Here we collect 14 crystals of space group P3m1. For each, the density, formation energy and volume per atom were calculated with TPSS, using VASP.

| crystal | density (g/cm³) | formation energy (eV/atom) | volume per atom (Å³) |
|---|---|---|---|
| Al5InN6 | 4.1 | −1.16 | 11.4 |
| AlGa2SbP2 | 4.2 | −0.31 | 23.3 |
| Al2Ga3InAs6 | 4.7 | −0.34 | 24.2 |
| AlGa2SbAs2 | 4.8 | −0.27 | 25.3 |
| In6SbP5 | 4.8 | −0.14 | 27.8 |
| GaInAsP | 4.9 | −0.22 | 24.8 |
| AlTlAsP | 5.5 | −0.10 | 25.5 |
| B6Sb5As | 5.9 | 0.35 | 17.6 |
| TiMoN | 7.2 | −0.86 | 12.2 |
| ZrNb2VN4 | 7.5 | −1.20 | 10.7 |
| HfTi2CN2 | 8.3 | −1.56 | 10.5 |
| ZrHfNb2N4 | 9.3 | −1.43 | 11.4 |
| Ag2AuSn | 11.4 | 0.04 | 19.3 |
| HfTaNbN3 | 12.3 | −1.24 | 11.1 |

Among these crystals, In6SbP5 has the largest volume per atom, at 27.8 Å³, and HfTi2CN2 the smallest volume per atom, at 10.5 Å³. There is a general tendency for the formation energy to be higher in crystals whose volume per atom is larger. An exception appears with AlGa2SbAs2 and B6Sb5As. The formation energy of AlGa2SbAs2 is lower (−0.27 eV/atom, against 0.35 eV/atom for B6Sb5As), even though AlGa2SbAs2 has the larger volume per atom (25.3 Å³, against 17.6 Å³). If we separate out the 6 crystals that contain nitrogen, their volume per atom averages 11.2 Å³. For the rest, the average is 23.5 Å³.

It is worth remembering that not all crystals considered here are known to be makeable. Calculations of this kind cannot settle that, and some exist only on paper.